The following table gives formation energy, volume per atom and minimum direct gap for 18 crystals of space group R3. The values were obtained with PBE, as implemented in GPAW. The mean atomic mass is not a calculated result but follows directly from the formula.

```
crystal,formation energy (eV/atom),mean atomic mass (u),volume per atom (Å³),minimum direct gap (eV)
ZrTiMn2O6,-2.43,34.50,11.690,1.6
SrAl2SnO6,-2.47,35.63,11.071,2.2
MgSn2PbO6,-1.69,56.49,13.348,2.3
MgTi2ZnO6,-2.63,28.14,10.593,3.3
BaAl2SnO6,-2.36,40.60,11.710,1.8
NbAlCd2S6,-0.75,53.71,21.633,1.0
HfZn2PbO6,-1.79,61.24,12.322,1.5
Al2GeSnO6,-2.01,34.13,10.690,2.0
ScAl2BiO6,-2.57,40.39,10.776,3.1
ZnPdPb2O6,-0.81,68.22,13.275,0.4
MgZnSiSnO6,-2.05,33.25,10.569,2.7
Li2NbVS6,-0.85,35.01,18.762,0.7
Ru4Si3Ge,-0.51,70.15,13.636,0.3
NaLiTaNbS6,-0.94,49.61,20.791,1.0
HfTiMn2O6,-2.45,43.22,11.705,1.5
NaLiNbSbS6,-0.73,43.70,25.416,0.6
Ti2CdGeO6,-2.21,37.68,12.522,1.8
LuAl2GaS6,-1.10,49.10,19.538,1.8
```

Among these crystals, the volume per atom is largest for NaLiNbSbS6, at 25.416 Å³, and smallest for MgZnSiSnO6, at 10.569 Å³. The volume per atom and the formation energy tend to rise together: a larger volume per atom usually comes with a higher formation energy. SrAl2SnO6 does not follow this tendency: its volume per atom is larger than that of MgZnSiSnO6 (11.071 Å³ compared with 10.569 Å³), yet its formation energy is lower (−2.47 eV/atom compared with −2.05 eV/atom).